We compute the Young's modulus, maximum zone-centre phonon frequency without LO shift and density of 7 crystals that contain oxygen with SevenNet-l3i5, using SevenNet, and collect the results in the table. Unlike the other columns, the mean atomic mass depends only on the formula.

```
crystal       structure  mean atomic mass (u)  Young's modulus (GPa)  max. phonon at Γ, no LO shift (cm⁻¹)  density (g/cm³)
BaSn2PbO6        P4/mmm                    68                  209.7                                667.36            7.824
Sr3Hf2NbO9       P4/mmm                    57                  208.2                                700.73            6.751
Ba2MnSnO6        P4/mmm                    54                  207.7                                592.36            6.556
EuGaO3             C2/m                    54                  111.5                                587.76            6.195
ZnO         zinc blende                    41                  107.0                                370.54            5.455
SrZr2SnO6          Pmm2                    48                  116.0                                689.72            5.346
Ca2SiCO6            R32                    22                   76.8                               1329.52            2.653
```

The Young's modulus ranges from 76.8 GPa for Ca2SiCO6 to 209.7 GPa for BaSn2PbO6. Where the Young's modulus is higher, the mean atomic mass is usually higher too. An exception is SrZr2SnO6, whose Young's modulus of 116.0 GPa is higher than that of EuGaO3 (111.5 GPa), while its mean atomic mass, 48 u, is lower than that of EuGaO3, 54 u. For the 3 crystals that contain tin, the mean Young's modulus is 177.8 GPa, while the remaining crystals average 125.9 GPa.